We look at 8 crystals of four elements. Their electron–phonon coupling constant and elastic constant C33 were calculated with PBEsol. The code was the unnamed code.

```
crystal             electron–phonon coupling λ  C33 (GPa)
AgPdSnSb (P3m1)                           0.48      152.4
CuAgIrRu (P4mm)                           0.18      254.9
Nb4Al2CN (P-3m1)                          0.59      301.5
Zr2HfTiN4 (I-4m2)                         0.84      598.9
ZrNb2MoN4 (P-6m2)                         0.71      615.6
ZrHfTi2N4 (P4/mmm)                        0.87      626.4
HfTaNb2N4 (P-6m2)                         0.21      653.4
Nb4VC2N3 (P-6m2)                          0.40      795.6
```

Knowing the electron–phonon coupling constant of a crystal here does not help to guess its elastic constant C33.